For 14 crystals of space group P-4m2 that contain carbon I have computed the density of states near the Fermi level and lattice parameter a with PBEsol, using the unnamed code. The results are collected in the table below. Unlike the other columns, the mean atomic mass requires no calculation of the kind described here, since it is fixed by the formula.

| crystal | DOS within 0.2 eV of the Fermi level (states/eV per atom) | mean atomic mass (u) | a (Å) |
|---|---|---|---|
| Fe3C2F | 0.60 | 35 | 2.57 |
| V3C2F | 0.87 | 33 | 2.73 |
| Ti3C2F | 0.89 | 31 | 2.90 |
| Si4GeC3 | 0.18 | 28 | 3.21 |
| TiWC2 | 0.44 | 64 | 3.29 |
| Si3C | 0.15 | 24 | 3.41 |
| Si2GeC | 0.22 | 35 | 3.41 |
| Li2Co3Ni3C2 | 0.73 | 39 | 3.68 |
| GeSn4C3 | 0.17 | 73 | 3.72 |
| Mg2Co3Ni3C2 | 0.59 | 43 | 3.74 |
| Cd2Co3Ni3C2 | 0.72 | 60 | 3.79 |
| In2Co3Ni3C2 | 0.80 | 61 | 3.80 |
| GeSn2C | 0.18 | 81 | 3.91 |
| Mn3In2Re3C2 | 0.78 | 98 | 4.03 |

Looking down the table, I see that the crystals with a higher mean atomic mass mostly show a larger lattice parameter a too. A counterexample: Fe3C2F (mean atomic mass 35 u, lattice parameter a 2.57 Å) and Si3C (mean atomic mass 24 u, lattice parameter a 3.41 Å). The mean atomic mass of Fe3C2F is higher, yet its lattice parameter a is smaller.

A further exception concerns TiWC2 and Li2Co3Ni3C2: TiWC2 has the higher mean atomic mass (64 u against 39 u), yet its lattice parameter a of 3.29 Å is smaller than the 3.68 Å of Li2Co3Ni3C2. No crystal in the table exceeds Mn3In2Re3C2 in lattice parameter a (4.03 Å), and none falls below Fe3C2F (2.57 Å).